For 18 films that contain gallium, the electron affinity, band gap, mean nearest-neighbour distance and ionisation energy were calculated with LDA using VASP 6.6.1, and the results are given below.

| crystal | crystal structure | film | electron affinity (eV) | band gap (eV) | mean nearest-neighbour distance (Å) | ionisation energy (eV) |
|---|---|---|---|---|---|---|
| GaPO4(110) | C222_1 | 9.7 Å | 4.4 | 3.975 | 1.586 | 8.39 |
| Al3GaO6(0001) | – | 9 Å, Ga at the surface | 2.6 | 3.897 | 1.807 | 6.54 |
| AlGaO3(100) | C2/m | 11.5 Å | 3.8 | 3.254 | 1.829 | 7.04 |
| Ga2O3(100) | – | 12 Å, Ga at the surface | 4.9 | 2.370 | 1.851 | 7.31 |
| La2AlGaO6(11-20) | R-3 | 8.1 Å | 3.3 | 3.230 | 1.960 | 6.51 |
| Ga3As2N(11-20) | P3m1 | 3.7 Å | 3.7 | 2.054 | 2.110 | 5.74 |
| Al2Ga2In2As5N(11-20) | – | 8 Å, N at the surface | 4.4 | 0.869 | 2.278 | 5.27 |
| GaP(10-10) | wurtzite | 9.9 Å | 4.1 | 1.266 | 2.294 | 5.37 |
| Al2Ga2InP5(100) | Imm2 | 3.9 Å | 4.0 | 1.595 | 2.296 | 5.62 |
| AlGa2P3(11-20) | P3m1 | 5.7 Å | 5.4 | 0.302 | 2.320 | 5.66 |
| GaCuSe2(110) | I-42d | 7.8 Å | 4.2 | 1.133 | 2.332 | 5.33 |
| Al3GaAsP3(11-20) | R3m | 9.7 Å | 4.8 | 0.815 | 2.340 | 5.66 |
| Ga4SbAsP2(11-20) | – | 8 Å, As at the surface | 4.3 | 0.863 | 2.387 | 5.20 |
| Ga2SbP(11-20) | R3m | 8.1 Å | 4.3 | 0.777 | 2.398 | 5.04 |
| Ga3SbAsP(11-20) | P3m1 | 8.0 Å | 4.3 | 0.749 | 2.403 | 5.05 |
| Al2Ga2InAs5(11-20) | R3m | 6.1 Å | 5.1 | 0.199 | 2.445 | 5.31 |
| AlGaInAs3(11-20) | – | 8 Å, As at the surface | 4.3 | 1.001 | 2.451 | 5.28 |
| GaInSb2(100) | Pmn2_1 | 8.8 Å | 4.1 | 0.915 | 2.654 | 4.97 |

The band gap is largest for GaPO4(110) (3.975 eV) and smallest for Al2Ga2InAs5(11-20) (0.199 eV). Crystals with a larger mean nearest-neighbour distance mostly have a smaller band gap. AlGaInAs3(11-20) departs from this pattern relative to AlGa2P3(11-20). Its mean nearest-neighbour distance is larger, 2.451 Å against 2.320 Å, while its band gap is larger, 1.001 eV against 0.302 eV. The same holds for GaInSb2(100) and Ga2SbP(11-20): although the mean nearest-neighbour distance of GaInSb2(100) is larger, at 2.654 Å against 2.398 Å for Ga2SbP(11-20), the band gap of GaInSb2(100) is larger, at 0.915 eV against 0.777 eV. Splitting the table gives a mean band gap of 3.345 eV for the 5 crystals that contain oxygen and 0.964 eV for all others.